Calculations with PET-MAD-S 1.6, run in UPET, gave the change in volume per atom and distance to the site's neighbours of 10 point defects in crystals that contain nitrogen, which are listed in the table.

| crystal | crystal structure | defect | change in volume (%) | mean distance to neighbours (Å) |
|---|---|---|---|---|
| Hf2Ti4C3N3 | Cm | Si-doped, cell of 24 atoms | 4.39 | 2.34 |
| CuCSN | R3m | Se-doped, cell of 32 atoms | 1.66 | 1.82 |
| InN | rock salt | 12.5% O | 0.64 | 2.37 |
| YSc2Al2N5 | R3m | 6.67% C | 0.64 | 2.30 |
| TaNbCN | P3m1 | 11.1% F | 0.54 | 2.35 |
| Sc5Al2N7 | R-3m | 4.76% O | 0.31 | 2.22 |
| W3Mo5N8 | P3m1 | 4.17% O | 0.13 | 2.23 |
| ZrTiN2 | C2/m | 11.1% Hf | -0.27 | 2.22 |
| YSc2N3 | Immm | Al-doped, cell of 30 atoms | -1.29 | 2.21 |
| Ti2InN | P6_3/mmc | Zn-doped, cell of 32 atoms | -1.36 | 3.00 |

Of the crystals in the table, Zn-doped Ti2InN had the largest distance to the site's neighbours, at 3.00 Å, and Se-doped CuCSN the smallest distance to the site's neighbours, at 1.82 Å. The change in volume per atom did not follow the distance to the site's neighbours in any clear way across these crystals.

For Si-doped Hf2Ti4C3N3 and YSc2Al2N5 with 6.67% C, the distance to the site's neighbours was almost the same (2.34 Å and 2.30 Å), while the change in volume per atom was clearly different (4.39 % and 0.64 %). Splitting the table gave a mean distance to the site's neighbours of 2.52 Å for the 3 crystals that contain titanium and of 2.21 Å for the rest.